## Crystals of space group Pmm2 that contain phosphorus: density, volume per atom and formation energy

Below are 8 crystals of space group Pmm2 that contain phosphorus. The density, volume per atom and formation energy shown for them are PBEsol results from VASP.

| crystal | density (g/cm³) | volume per atom (Å³) | formation energy (eV/atom) |
|---|---|---|---|
| MgTiPBr | 3.0 | 25.0 | −0.4908 |
| MgNbPBr | 3.9 | 24.1 | −0.1389 |
| Ga6Sb3AsP2 | 5.2 | 24.5 | −0.1899 |
| In4Sb2AsP | 5.5 | 30.5 | −0.1072 |
| In4SbP2N | 5.6 | 24.3 | −0.0138 |
| AuSn2PO6 | 7.2 | 12.9 | −1.0635 |
| TaNb2VAs2P2 | 8.3 | 15.7 | −0.8318 |
| Hg3SbP | 9.3 | 26.9 | 0.2497 |

Now compare the formation energy with the volume per atom. Crystals whose formation energy is higher mostly have a larger volume per atom too. This is a tendency, not a strict rule. Not every pair follows this. For MgNbPBr, the formation energy is −0.1389 eV/atom, above the −0.4908 eV/atom of MgTiPBr. But the volume per atom of MgNbPBr is 24.1 Å³, which is smaller than the 25.0 Å³ of MgTiPBr. Now split the table. 4 crystals contain antimony. Their mean formation energy is −0.0153 eV/atom. The others average −0.6312 eV/atom.